## Table of net spin moment per atom, work function and density of states near the Fermi level for films that contain nickel

We computed the net spin moment per atom, work function and density of states near the Fermi level of 11 films that contain nickel with LDA in CP2K 2026.2. The values are listed below. Before these calculations, the structures were relaxed with a different method, PBEsol.

```
crystal	crystal structure	film	net moment per atom (μB)	work function (eV)	DOS within 0.2 eV of the Fermi level (states/eV per atom)
MnFeCoNi(110)	Pmm2	4.0 Å	2.224	4.29	1.011
Mn2CoNi(110)	P4/mmm	6.1 Å	2.138	4.38	1.118
MnNi2Ge(110)	Heusler	4.0 Å	1.192	4.19	0.662
MnNi2Sn(110)	Heusler	6.3 Å	1.121	4.62	0.564
MnNi2Sb(110)	Heusler	6.3 Å	1.096	4.53	0.709
MnGaNi2(100)	I4/mmm	7.5 Å	1.073	4.52	0.721
FeNiB(110)	Fmmm	5.3 Å	0.807	4.64	0.719
FeNi3B2(110)	Fmm2	5.4 Å	0.490	4.82	0.878
AlNi3(311)	Cu3Au type	6.4 Å	0.138	4.68	1.143
ZrCoNiSi2(100)	I-4m2	5.6 Å	0.018	4.71	0.995
CoNiSi2(110)	Pmm2	4.3 Å	0.000	5.12	0.789
```

The net spin moment per atom is largest for MnFeCoNi(110) (2.224 μB) and smallest for CoNiSi2(110) (0.000 μB). Looking down the table, one sees that the net spin moment per atom mostly runs opposite to the work function: crystals with a larger work function usually have a smaller net spin moment per atom. The trend does not hold for MnNi2Sn(110) and MnGaNi2(100). Although MnNi2Sn(110) has the larger work function of the two (4.62 eV against 4.52 eV), its net spin moment per atom is larger than that of MnGaNi2(100) (1.121 μB against 1.073 μB).